I calculated the lattice parameter a and minimum optical phonon frequency of 8 crystals with the Heusler structure that contain molybdenum with r2SCAN, using the unnamed plane-wave code, and the values are collected below.

| crystal | a (Å) | min. optical phonon at Γ (cm⁻¹) |
|---|---|---|
| AlNi2Mo | 5.861 | 143.2 |
| TaWMo2 | 6.371 | 165.7 |
| Ta2HgMo | 6.576 | 118.9 |
| Ta2CdMo | 6.566 | 116.7 |
| Ta2ZnMo | 6.402 | 122.2 |
| NbNiMo2 | 6.209 | 103.4 |
| LiTa2Mo | 6.380 | 107.0 |
| TaNbMo2 | 6.435 | 187.2 |

There is no clear pattern connecting the lattice parameter a with the minimum optical phonon frequency in these data.